The following entries cover 13 crystals that contain titanium. Their elastic constant C33 and Young's modulus are calculated values, obtained with PET-MAD-S 1.6 in UPET 0.3.1.

\begin{tabular}{lrr}
\hline
crystal & C33 (GPa) & Young's modulus (GPa) \\
\hline
HfTi2Nb2N5 (R-3m) & 376 & 317 \\
ZrTi4N5 (I4/mmm) & 512 & 365 \\
Zr2Ti2CN3 (R-3m) & 436 & 401 \\
TiNb4C2N3 (R-3m) & 376 & 302 \\
TiSiC2 (R3m) & 360 & 252 \\
TiAlN2 (R3m) & 362 & 263 \\
TiTa2Nb2Ru5 (P4/mmm) & 209 & 140 \\
TiWGeC (R3m) & 207 & 200 \\
TiTaSi2 (R-3m) & 167 & 145 \\
Li2TiWO6 (P4/m) & 453 & 241 \\
TiMo2 (I4/mmm) & 250 & 191 \\
HfTi2CN2 (I4mm) & 491 & 405 \\
TiGaAgRu (I-4m2) & 211 & 127 \\
\hline
\end{tabular}

The Young's modulus is highest for HfTi2CN2 and lowest for TiGaAgRu, the two values being 405 GPa and 127 GPa. On the whole, the Young's modulus is higher where the elastic constant C33 is higher. One exception is Li2TiWO6: its elastic constant C33 of 453 GPa is higher than the 376 GPa of HfTi2Nb2N5, but its Young's modulus, 241 GPa, is lower than that of HfTi2Nb2N5, 317 GPa.